Band gap, volume per atom and density across crystals that contain bromine

Below are 16 crystals that contain bromine. For each one, the table gives band gap, volume per atom and density. The values come from r2SCAN calculations in GPAW.

```
crystal,band gap (eV),volume per atom (Å³),density (g/cm³)
Pt2BrN (P-4m2),0.000,16.754,11.995
AuBr (rock salt),0.000,24.020,9.570
AuBr (zinc blende),0.000,29.996,7.664
CuAg3Br4 (Pm-3m),0.475,23.259,6.307
CuAgBr2 (P4/mmm),0.452,22.088,6.225
CuBr (zinc blende),0.865,22.771,5.231
Zn2PBr (R-3m),0.000,19.206,5.223
Cs2WBr6 (Fm-3m),0.000,34.714,4.938
Cu2BrCl (P3m1),0.894,21.122,4.765
NbBrN (Pmn2_1),0.000,22.655,4.564
RbCdBr3 (cubic perovskite),1.444,33.330,4.360
CsRbPdBr5F (Imm2),0.831,32.097,4.273
NaCu2Br3 (Cmcm),1.830,26.242,4.111
SrMgBr4 (P4/mmm),2.678,30.073,3.971
Li2IBr (P4/mmm),5.273,24.296,3.771
Na4Br3Cl (Pm-3m),5.189,25.308,3.011
```

As a rule, a larger band gap comes with a lower density. The rule is not strict. CuAg3Br4 and NbBrN are one exception. The band gap of CuAg3Br4 is larger (0.475 eV against 0.000 eV). But its density is higher (6.307 g/cm³ against 4.564 g/cm³). The same happens with CuAgBr2 and Cs2WBr6. Here CuAgBr2 has a larger band gap of 0.452 eV, while Cs2WBr6 has 0.000 eV. Still, the density of CuAgBr2 is higher: 6.225 g/cm³, compared with 4.938 g/cm³ for Cs2WBr6.